Using CP2K 2026.2 with PBE, we computed the work function and density of states near the Fermi level of 19 films with (001) faces. The table gives the values. The crystal structures had been relaxed with PBEsol before these calculations.

```
crystal        crystal structure    film  work function (eV)  DOS within 0.2 eV of the Fermi level (states/eV per atom)
WMo2(001)                 I4/mmm   4.7 Å                3.97                                                      1.996
CoB(001)                    Pnma   3.9 Å                5.19                                                      1.175
Rh(001)                      fcc  20.9 Å                5.16                                                      1.351
Zr2Ti3N5(001)               C2/m   9.8 Å                2.09                                                      0.421
RhSn(001)                  P2_13  10.3 Å                4.49                                                      0.524
RhGe(001)                  P2_13  12.1 Å                4.48                                                      0.520
ZrN(001)               rock salt  18.2 Å                2.32                                                      0.308
Co2PtSi6(001)               Immm  17.1 Å                4.87                                                      0.387
PtSi(001)                   Pnma  11.8 Å                4.73                                                      0.277
PdSi(001)                   Pnma   9.2 Å                4.63                                                      0.445
Ta2N3(001)                  Pnma   8.1 Å                4.50                                                      0.193
CoNiSiGe(001)             P2_1/m   5.9 Å                4.35                                                      0.678
WMoSi4(001)             I4_1/amd   3.9 Å                4.54                                                      1.103
Nb5Te4(001)                 I4/m   7.3 Å                4.05                                                      0.607
Ti2CN(001)                  Pmmn   6.0 Å                3.84                                                      0.630
TaW2(001)                   Fmmm  20.2 Å                4.91                                                      0.537
Ga4Ni3(001)                 C2/m  13.7 Å                4.24                                                      0.501
Ag(001)                      fcc  10.1 Å                4.23                                                      0.250
Ti2NbCN2(001)               Immm   9.1 Å                3.08                                                      0.470
```

We found no clear connection between the density of states near the Fermi level and the work function of these crystals. The work function ranged from 2.09 eV for Zr2Ti3N5(001) to 5.19 eV for CoB(001). We split the table into the 3 crystals that contain titanium and the rest. Their mean work functions were 3.00 eV and 4.42 eV.